Table of densities of states near the Fermi level for crystals of two elements

For 13 crystals of two elements we computed the densities of states near the Fermi level at the PBE level in CP2K. The results are given in the following table. The crystal structures used here had been relaxed beforehand with r2SCAN. The mean atomic mass is not a calculated result. It follows directly from the formula.

```json
[
  {"crystal": "RbN3", "structure": "I4/mcm", "DOS within 0.2 eV of the Fermi level (states/eV per atom)": 1.448, "mean atomic mass (u)": 32},
  {"crystal": "AlCo", "structure": "P2_13", "DOS within 0.2 eV of the Fermi level (states/eV per atom)": 0.796, "mean atomic mass (u)": 43},
  {"crystal": "Cu2Te", "structure": "Cmcm", "DOS within 0.2 eV of the Fermi level (states/eV per atom)": 0.119, "mean atomic mass (u)": 85},
  {"crystal": "RhGe", "structure": "Pnma", "DOS within 0.2 eV of the Fermi level (states/eV per atom)": 0.483, "mean atomic mass (u)": 88},
  {"crystal": "HfV2", "structure": "cubic Laves", "DOS within 0.2 eV of the Fermi level (states/eV per atom)": 2.308, "mean atomic mass (u)": 93},
  {"crystal": "TaN", "structure": "wurtzite", "DOS within 0.2 eV of the Fermi level (states/eV per atom)": 0.189, "mean atomic mass (u)": 97},
  {"crystal": "Nb3In", "structure": "Pm-3n", "DOS within 0.2 eV of the Fermi level (states/eV per atom)": 1.579, "mean atomic mass (u)": 98},
  {"crystal": "Ru9Mo", "structure": "P-6m2", "DOS within 0.2 eV of the Fermi level (states/eV per atom)": 0.858, "mean atomic mass (u)": 101},
  {"crystal": "LaAg2", "structure": "Imma", "DOS within 0.2 eV of the Fermi level (states/eV per atom)": 0.805, "mean atomic mass (u)": 118},
  {"crystal": "NaAu2", "structure": "cubic Laves", "DOS within 0.2 eV of the Fermi level (states/eV per atom)": 0.229, "mean atomic mass (u)": 139},
  {"crystal": "Au3Se2", "structure": "P-42_1m", "DOS within 0.2 eV of the Fermi level (states/eV per atom)": 0.750, "mean atomic mass (u)": 150},
  {"crystal": "Ag3W4", "structure": "Fmm2", "DOS within 0.2 eV of the Fermi level (states/eV per atom)": 0.588, "mean atomic mass (u)": 151},
  {"crystal": "InAu", "structure": "P-3m1", "DOS within 0.2 eV of the Fermi level (states/eV per atom)": 0.399, "mean atomic mass (u)": 156}
]
```

- Of all the crystals listed, HfV2 has the highest density of states near the Fermi level at 2.308 states/eV per atom, while Cu2Te has the lowest at 0.119 states/eV per atom.
- For this set of crystals, knowing the density of states near the Fermi level tells us little about the mean atomic mass.
- For AlCo the density of states near the Fermi level is 0.796 states/eV per atom and for LaAg2 it is 0.805 states/eV per atom, which is nearly the same. The mean atomic masses differ clearly, though, at 43 u and 118 u.